# Films that contain copper: work function and surface energy

The table lists work function and surface energy for 10 films that contain copper. All values were calculated with PBE in VASP.

```
crystal,crystal structure,film,work function (eV),surface energy (J/m²)
CuPt(10-10),R-3m,3.9 Å,5.3,1.7
Al2CoCu(010),Pmc2_1,15.3 Å,4.5,1.6
Cu5Pd(100),C2/m,6.3 Å,4.8,1.4
TiAlCu(11-20),P3m1,5.6 Å,3.7,1.4
Cu3Pd(111),Cu3Au type,6.4 Å,4.9,1.3
YCoCuP2(100),I-4m2,3.9 Å,4.5,1.1
CuAu(110),P4/mmm,6.2 Å,4.9,1.1
AlCu2IN2(100),I-4m2,5.7 Å,5.0,0.6
CuAgSn(001),I4/mmm,12.8 Å,4.3,0.4
CuSe2(100),Pnnm,7.6 Å,5.0,0.4
```

In this table, surface energy and work function show no clear relation.